The mean nearest-neighbour distance and surface energy given here for 12 films that contain iron are computed values. They come from PET-OMat-S calculations carried out with UPET 0.3.1.

```
crystal             crystal structure    film  mean nearest-neighbour distance (Å)  surface energy (J/m²)
FeB(001)                         Pnma   4.0 Å                                1.875                   2.80
Be2Fe(10-10)                 P6_3/mmc   3.6 Å                                2.141                   2.84
Fe4Co(110)                       I4/m   4.4 Å                                2.412                   2.58
MnAlFe2(110)                  Heusler   7.9 Å                                2.440                   2.36
Fe5Co(010)                       Cmmm  17.9 Å                                2.454                   2.54
FeMo(010)                        Cmme   4.2 Å                                2.454                   2.43
Fe3Co3NiPd2(10-10)               P31m  11.5 Å                                2.459                   1.90
ZrFe6Ge4(0001)                   R-3m  19.7 Å                                2.510                   1.33
Fe3Ge(0001)                  P6_3/mmc   6.2 Å                                2.518                   1.60
MgFeCuMo(110)                    P4mm   5.6 Å                                2.555                   1.62
FeSn2(101)                     I4/mcm  10.2 Å                                2.633                   0.71
FePd3(100)                       Pmmn   6.7 Å                                2.674                   1.40
```

The surface energy of Be2Fe(10-10) is the highest in this set, at 2.84 J/m². At the other end, FeSn2(101) has a surface energy of 0.71 J/m². Surface energy and mean nearest-neighbour distance tend to move in opposite directions. Where the surface energy is higher, the mean nearest-neighbour distance is usually smaller. The trend does not hold for MgFeCuMo(110) and ZrFe6Ge4(0001). MgFeCuMo(110) has a higher surface energy than ZrFe6Ge4(0001) (1.62 J/m² and 1.33 J/m²). Its mean nearest-neighbour distance of 2.555 Å is still larger than the 2.510 Å of ZrFe6Ge4(0001).